The table lists minimum direct gaps for 8 crystals that contain titanium, calculated with rev-vdW-DF2 in Quantum ESPRESSO 7.5. The calculations use structures relaxed with PBEsol. The mean atomic mass is not a calculated result but follows from the formula.

| crystal | minimum direct gap (eV) | mean atomic mass (u) |
|---|---|---|
| TiSiC2 (R3m) | 1.368 | 25.0 |
| BaTiO3 (P6_3/mmc) | 1.914 | 46.6 |
| BaTiO3 (cubic perovskite) | 1.981 | 46.6 |
| SrTi2PbO6 (I-42m) | 2.039 | 48.7 |
| Rb2TiCl6 (Fm-3m) | 2.152 | 47.9 |
| BaSrTi2O6 (P4mm) | 2.248 | 41.7 |
| BaTiO3 (Amm2) | 2.483 | 46.6 |
| BaTiO3 (R3m) | 2.631 | 46.6 |

- The minimum direct gap is largest for BaTiO3 (R3m), at 2.631 eV, and smallest for TiSiC2, at 1.368 eV.
- The minimum direct gap and the mean atomic mass show no clear relation in this table.
- The mean minimum direct gap is 2.251 eV for the 5 crystals that contain barium and 1.853 eV for the remainder.